Table of lattice parameter a and density: crystals of space group P3

Listed here are the lattice parameter a and density of 12 crystals of space group P3, as obtained from MACE-MPA-0+D3(BJ) calculations run in MACE. The mean atomic mass in the table is not a result of the calculations. It follows directly from the formula.

```
crystal        a (Å)  mean atomic mass (u)  density (g/cm³)
Ba2SrSi6N2O12   7.50                  32.6            3.993
Sc2AlGa3PN5     5.82                  35.6            4.510
Ba2GaIn3O8      5.65                  58.3            5.180
Na4TeSeO6       5.65                  32.9            3.745
Ba2Sc3GaO8      5.63                  43.4            4.013
Ba2GaFe3O8      5.48                  45.7            4.469
SiGeSn2O8       5.34                  38.8            3.263
Ba2Al3GaO8      5.27                  39.5            4.248
Si2GeSnO8       5.23                  31.3            2.841
BaNa2MgPNO8     5.21                  27.2            3.734
SiGe3O8         5.13                  31.2            2.990
Si2GeCO8        4.79                  22.4            2.666
```

There is a tendency for the lattice parameter a to be larger when the density is higher. Compare Ba2GaFe3O8 with Ba2SrSi6N2O12. The density of Ba2GaFe3O8 is higher (4.469 g/cm³ against 3.993 g/cm³), while its lattice parameter a is smaller (5.48 Å against 7.50 Å), contrary to the tendency. The largest lattice parameter a in the table belongs to Ba2SrSi6N2O12, at 7.50 Å. The smallest belongs to Si2GeCO8, at 4.79 Å.